Listed below are 8 crystals of space group P4/mmm with their Fermi velocity, volume per atom and formation energy, as computed with optB88-vdW in SIESTA.

| crystal | mean Fermi velocity (×10⁵ m/s) | volume per atom (Å³) | formation energy (eV/atom) |
|---|---|---|---|
| HfTiCN | 6.6 | 11.148 | -1.6398 |
| ZrTiCN | 6.4 | 11.394 | -1.6040 |
| TaGa | 6.2 | 16.702 | -0.0533 |
| TaAl | 6.0 | 16.932 | -0.2279 |
| TaIr2Mo | 5.7 | 15.560 | -0.4618 |
| Y2CoAg | 4.0 | 20.902 | -0.3061 |
| Ca2CoAg | 2.8 | 21.709 | -0.0163 |
| Mn2FeNi | 2.5 | 11.743 | 0.0544 |

- The formation energy ranges from -1.6398 eV/atom for HfTiCN to 0.0544 eV/atom for Mn2FeNi.
- The formation energy tends to fall as the Fermi velocity rises across the table.
- Contrary to this tendency, the formation energy of TaGa (-0.0533 eV/atom) is higher than that of TaIr2Mo (-0.4618 eV/atom), even though the Fermi velocity of TaGa (6.2 ×10⁵ m/s) is higher than that of TaIr2Mo (5.7 ×10⁵ m/s).